### Computed density of states near the Fermi level and net spin moment per atom for a set of films with (001) faces that contain nickel

For each of 13 films with (001) faces that contain nickel, the density of states near the Fermi level and net spin moment per atom given in the table were obtained from PBE calculations carried out with GPAW 26.7.0.

| crystal | crystal structure | film | DOS within 0.2 eV of the Fermi level (states/eV per atom) | net moment per atom (μB) |
|---|---|---|---|---|
| Fe2NiW2(001) | – | 7 Å, W at the surface | 1.48 | 0.90 |
| Fe4Ni(001) | – | 7 Å, Fe at the surface | 1.33 | 2.39 |
| Co2Ni2AuPt(001) | – | 13 Å, Au at the surface | 1.29 | 0.90 |
| CoNiPt(001) | – | 13 Å, Pt at the surface | 1.24 | 0.99 |
| InNi2(001) | – | 7 Å, Ni at the surface | 1.02 | 0.18 |
| Fe3Ni2(001) | Immm | 6.7 Å | 1.02 | 1.89 |
| NiCu3Pt(001) | – | 13 Å, Ni at the surface | 0.99 | 0.15 |
| Fe2Ni3(001) | – | 13 Å, Ni at the surface | 0.97 | 1.50 |
| Fe2Ni(001) | I4/mmm | 11.1 Å | 0.94 | 2.02 |
| Fe2Ni2Pt(001) | – | 13 Å, Pt at the surface | 0.93 | 1.49 |
| Fe2CoNi(001) | Cmcm | 4.1 Å | 0.87 | 2.06 |
| NiO(001) | rock salt | 6.3 Å | 0.82 | 0.79 |
| MnNi2Ge2(001) | Cmcm | 14.9 Å | 0.57 | 0.65 |

Among the crystals in the table, Fe2NiW2(001) has the highest density of states near the Fermi level, at 1.48 states/eV per atom, and MnNi2Ge2(001) has the lowest density of states near the Fermi level, at 0.57 states/eV per atom. For the crystals listed, density of states near the Fermi level and net spin moment per atom appear to be unrelated, at least in any clear way.